We calculated density of states near the Fermi level, mean nearest-neighbour distance and formation energy for 8 crystals of two elements with r2SCAN. VASP was used for all runs. The results are listed below.

```
crystal	DOS within 0.2 eV of the Fermi level (states/eV per atom)	mean nearest-neighbour distance (Å)	formation energy (eV/atom)
HfPd3 (Cu3Au type)	0.179	2.8133	-0.8896
InS (CsCl type)	0.235	2.9891	-0.2352
PdSi2 (fluorite)	0.276	2.4987	-0.1457
GeSn (C2/m)	0.398	2.7228	0.2496
Hf5Ta (P-62m)	1.012	3.0640	0.0857
TiMo (Pmm2)	1.037	2.6756	-0.0779
MnFe3 (P-6m2)	1.167	2.3895	0.6028
Th2Ag (I4/mcm)	1.181	3.1166	-0.0791
```

The highest formation energy is found for MnFe3, with 0.6028 eV/atom. The lowest is found for HfPd3, with −0.8896 eV/atom. Where the formation energy is higher, the density of states near the Fermi level is mostly higher too. An exception: GeSn has a higher formation energy than Th2Ag (0.2496 eV/atom against −0.0791 eV/atom), yet its density of states near the Fermi level of 0.398 states/eV per atom is lower than the 1.181 states/eV per atom of Th2Ag.